### Table of crystals that contain silver with their computed mean nearest-neighbour distance, density and maximum zone-centre phonon frequency without LO shift

Let's start with the table. It holds the mean nearest-neighbour distance, density and maximum zone-centre phonon frequency without LO shift of 13 crystals that contain silver, all computed with MACE-MPA-0 in MACE 0.3.16.

```
crystal	mean nearest-neighbour distance (Å)	density (g/cm³)	max. phonon at Γ, no LO shift (cm⁻¹)
KAgO (half-Heusler)	2.6640	4.6	221.2
Zr2AlAgO6 (P4/mmm)	2.1979	5.0	779.3
Cr2InAgO8 (I-4)	1.7901	5.1	793.2
Ca2AgOsO6 (Fm-3m)	2.1389	5.6	699.4
Li3Ag3SbAs (P3m1)	2.6734	5.9	374.7
MgAgSb (half-Heusler)	2.8501	5.9	149.6
Ag3AsO4 (P-43n)	1.9929	6.3	701.3
Ag3NO4 (P-43n)	1.7746	6.4	677.2
Ag6IClO2 (P4/mmm)	2.4559	7.3	372.6
Mn2CoAgSb2 (R3m)	2.5520	7.4	240.3
Cu4AgSn (C2)	2.6550	9.1	197.1
CoAg (CsCl type)	2.6731	9.4	178.2
Ag4Au (Ccce)	2.7687	10.2	153.0
```

In general, a higher maximum zone-centre phonon frequency without LO shift comes with a smaller mean nearest-neighbour distance in this table, with some exceptions. Zr2AlAgO6 and Ag3NO4 go against the trend. Zr2AlAgO6 has the higher maximum zone-centre phonon frequency without LO shift of the two (779.3 cm⁻¹ versus 677.2 cm⁻¹), but its mean nearest-neighbour distance of 2.1979 Å is larger than the 1.7746 Å we get for Ag3NO4. Comparing Li3Ag3SbAs with Cu4AgSn likewise goes against the trend. With 374.7 cm⁻¹, Li3Ag3SbAs has a higher maximum zone-centre phonon frequency without LO shift than Cu4AgSn at 197.1 cm⁻¹, but Li3Ag3SbAs ends up with a mean nearest-neighbour distance of 2.6734 Å, which is larger than the 2.6550 Å we get for Cu4AgSn. A quick split helps here: the 7 crystals that contain oxygen come to 606.3 cm⁻¹ in mean maximum zone-centre phonon frequency without LO shift, the others to 215.5 cm⁻¹. If you scan the maximum zone-centre phonon frequency without LO shift column, the top value belongs to Cr2InAgO8 with 793.2 cm⁻¹ and the bottom value to MgAgSb with 149.6 cm⁻¹.